Computed mean nearest-neighbour distance and minimum direct gap for a set of sheets that contain selenium

Below are 10 sheets that contain selenium with their mean nearest-neighbour distance and minimum direct gap. Every value comes from a PBE calculation in SIESTA.

```
crystal    mean nearest-neighbour distance (Å)  minimum direct gap (eV)
Al2SeS                                    2.42                    2.751
Ga2SeS                                    2.45                    2.013
Pt3Se5S                                   2.51                    1.374
PtSnSe2S2                                 2.52                    1.153
Al2TeSe                                   2.59                    2.034
In2SeS                                    2.64                    1.515
Hf3Se5S                                   2.65                    0.933
InSbTeSe2                                 2.89                    1.136
BiSbSe3                                   2.90                    0.975
BiSbTe2Se                                 3.05                    1.034
```

The largest mean nearest-neighbour distance belongs to BiSbTe2Se (3.05 Å), the smallest mean nearest-neighbour distance to Al2SeS (2.42 Å). In general, the mean nearest-neighbour distance is smaller where the minimum direct gap is larger, though not in every case. Compare Al2TeSe with Pt3Se5S: a larger minimum direct gap for Al2TeSe (2.034 eV against 1.374 eV) comes with a larger mean nearest-neighbour distance (2.59 Å against 2.51 Å).